Sheets that contain sulfur, computed mean nearest-neighbour distance and energy above the bulk

For 14 sheets that contain sulfur, the mean nearest-neighbour distance and energy above the bulk were calculated with PET-OMAD-S+D3(BJ) using UPET 0.3.1. The results are collected in the following table.

| crystal | form | mean nearest-neighbour distance (Å) | energy above the bulk (J/m²) |
|---|---|---|---|
| Sb2Te2S | single layer | 2.865 | 0.77 |
| Bi2Sb2Te3S3 | single layer | 2.792 | 0.64 |
| Sb2TeSeS | single layer | 2.791 | 0.68 |
| ZrHf2S6 | single layer | 2.523 | 0.66 |
| W2Se3S | single layer | 2.453 | 0.91 |
| W2TeS3 | single layer | 2.443 | 0.92 |
| Mo2TeS3 | single layer | 2.433 | 0.91 |
| GaInS2 | 2 layers | 2.418 | 0.48 |
| W3SeS5 | 2 layers | 2.402 | 0.94 |
| Mo3SeS5 | single layer | 2.395 | 0.88 |
| W2MoS6 | single layer | 2.388 | 0.90 |
| ZrTiSeS5 | 2 layers | 2.328 | 0.66 |
| ScGaS3 | single layer | 2.317 | 0.67 |
| Cu2WS4 | 2 layers | 2.243 | 0.61 |

The highest energy above the bulk in the table belongs to W3SeS5, at 0.94 J/m². The lowest belongs to GaInS2, at 0.48 J/m². The table does not suggest any clear connection between the mean nearest-neighbour distance and the energy above the bulk. Averaged over the 3 crystals that contain molybdenum, the energy above the bulk is 0.90 J/m². For the others the average is 0.72 J/m².